**Crystals that contain hafnium: density and volume per atom**

We calculated density and volume per atom for 9 crystals that contain hafnium. The runs used PBE in VASP. Results are in the table. Mean atomic mass comes from the chemical formula, not from the calculations.

| crystal | structure | density (g/cm³) | mean atomic mass (u) | volume per atom (Å³) |
|---|---|---|---|---|
| Hf2MnS3 | P6/mmm | 6.8 | 84.7 | 20.8 |
| HfPt2 | P6/mmm | 18.2 | 189.6 | 17.3 |
| HfB | P-3m1 | 11.1 | 94.7 | 14.1 |
| Hf2C5 | Pmmm | 9.2 | 59.6 | 10.8 |
| LuHfO2 | P4/mmm | 12.7 | 96.4 | 12.6 |
| HfBF | P4_2/mmc | 7.9 | 69.4 | 14.5 |
| HfH3Cl | P-3m1 | 6.4 | 43.4 | 11.3 |
| HfBr2 | fluorite | 7.7 | 112.8 | 24.3 |
| Hf3AlN4 | Cmmm | 11.7 | 77.3 | 11.0 |

The volume per atom ranges from 10.8 Å³ for Hf2C5 to 24.3 Å³ for HfBr2. In most cases, a larger volume per atom goes with a higher mean atomic mass. Compare Hf2MnS3 and LuHfO2. Volume per atom: 20.8 Å³ and 12.6 Å³. Mean atomic mass: 84.7 u and 96.4 u. So Hf2MnS3 has the larger volume per atom but the lower mean atomic mass.